Calculated values: defect formation energy and gap between filled and empty levels of point defects in crystals that contain silicon

Listed here are the defect formation energy and gap between filled and empty levels of 7 point defects in crystals that contain silicon. Each value was computed with PBE in Quantum ESPRESSO 7.5.

```
crystal,crystal structure,defect,defect formation energy (eV),gap between filled and empty levels (eV)
Si3Ge,P2/m,"Si interstitial, cell of 33 atoms",3.37,0.07
Si,Cmcm,"Si vacancy (site 3 of 3), cell of 35 atoms",3.39,0.03
SiGe3,P3m1,"Ge vacancy (site 2 of 6), cell of 31 atoms",2.15,0.00
SiO2,P6_322,"O interstitial, cell of 37 atoms",3.18,0.00
Si5Ge3,C2/c,"Ge vacancy (next to 1 Ge and 3 Si), cell of 31 atoms",3.36,0.00
Si14GeSn,Amm2,"Si vacancy (site 1 of 7), cell of 31 atoms",2.48,0.00
Si3Ge3Sn,Imm2,"Ge vacancy (site 3 of 6), cell of 27 atoms",2.72,0.00
```

Of these crystals, the Si vacancy in Si has the highest defect formation energy, at 3.39 eV. The Ge vacancy in SiGe3 has the lowest defect formation energy, at 2.15 eV. Where the defect formation energy is higher, the gap between filled and empty levels is mostly larger as well. Not every pair fits. For the Si vacancy in Si the defect formation energy is 3.39 eV, for the Si interstitial in Si3Ge it is 3.37 eV, so the Si vacancy in Si has the higher defect formation energy. Its gap between filled and empty levels, 0.03 eV, is still smaller than that of the Si interstitial in Si3Ge, 0.07 eV. Compare the Si interstitial in Si3Ge and the Si vacancy in Si. Their defect formation energy is almost equal (3.37 eV and 3.39 eV), but their gap between filled and empty levels is not (0.07 eV and 0.03 eV).